Computed densities of states near the Fermi level for a set of crystals that contain carbon

For 12 crystals that contain carbon, the densities of states near the Fermi level were computed with PBE. The program used was ABINIT 10.8.3. The table summarises the results. The crystal structures used here had previously been relaxed with PBEsol. The column of mean atomic masses requires no calculation of this kind, since it is determined by the formula alone.

<table>
<tr><th>crystal</th><th>structure</th><th>DOS within 0.2 eV of the Fermi level (states/eV per atom)</th><th>mean atomic mass (u)</th></tr>
<tr><td>VSiC2</td><td>P6_3mc</td><td>0.50</td><td>25.76</td></tr>
<tr><td>Si4GeC3</td><td>Cm</td><td>0.14</td><td>27.63</td></tr>
<tr><td>NbSiC2</td><td>P6_3mc</td><td>0.42</td><td>36.25</td></tr>
<tr><td>Ti3NbSi2C2</td><td>Pmm2</td><td>0.65</td><td>39.59</td></tr>
<tr><td>Si3Ge2C</td><td>P3m1</td><td>0.13</td><td>40.25</td></tr>
<tr><td>Ti2SnC</td><td>P6_3/mmc</td><td>0.45</td><td>56.61</td></tr>
<tr><td>TaSiC2</td><td>P6_3mc</td><td>0.36</td><td>58.26</td></tr>
<tr><td>SnC</td><td>P3m1</td><td>0.10</td><td>65.36</td></tr>
<tr><td>Sb2CS</td><td>P6_3/mmc</td><td>0.25</td><td>71.90</td></tr>
<tr><td>TaNbC2</td><td>P4/mmm</td><td>0.33</td><td>74.47</td></tr>
<tr><td>Ta2VC3</td><td>P-6</td><td>0.47</td><td>74.81</td></tr>
<tr><td>NbWC2</td><td>P4/mmm</td><td>0.40</td><td>75.19</td></tr>
</table>

We find no clear connection between density of states near the Fermi level and mean atomic mass among these crystals. The density of states near the Fermi level ranges from 0.10 states/eV per atom for SnC to 0.65 states/eV per atom for Ti3NbSi2C2.

The 4 crystals that contain niobium have a mean density of states near the Fermi level of 0.45 states/eV per atom, while the others have a mean of 0.30 states/eV per atom. The series VSiC2 0.50 states/eV per atom, NbSiC2 0.42 states/eV per atom, TaSiC2 0.36 states/eV per atom is instructive. Only one element changes, moving down a group of the periodic table, and the density of states near the Fermi level falls at every step.